All values below come from PBE calculations in VASP and give the birefringence, effective electron mass and bulk modulus of 11 crystals that contain oxygen.

```
crystal	structure	birefringence, extraordinary less ordinary index	electron mass (mₑ)	bulk modulus (GPa)
LiNbTeO6	R3	0.0562	0.7	108.61
CsKSnH6O6	R3	0.0268	0.4	25.79
LiTaO3	R3c	0.0222	1.0	122.74
SiCO4	F-43m	0.0000	0.6	178.09
KNaNbSbO6	F-43m	0.0000	0.3	167.45
LiLaSn2O6	Fm-3m	0.0000	0.2	153.23
BaSrLiReO6	F-43m	0.0000	1.0	88.67
LuY2ScO6	R3	-0.0608	0.7	147.07
NaNbO3	R3c	-0.0939	1.0	102.38
NaLaSO	P4/nmm	-0.1250	0.4	57.43
Mg2ZrHfO6	R3	-0.1624	2.3	146.85
```

In this set, effective electron masses do not follow bulk moduli in any clear way. The bulk modulus ranges from 25.79 GPa for CsKSnH6O6 to 178.09 GPa for SiCO4. The crystals LuY2ScO6 and Mg2ZrHfO6 have nearly the same bulk modulus, 147.07 GPa and 146.85 GPa, but clearly different effective electron masses, 0.7 mₑ and 2.3 mₑ.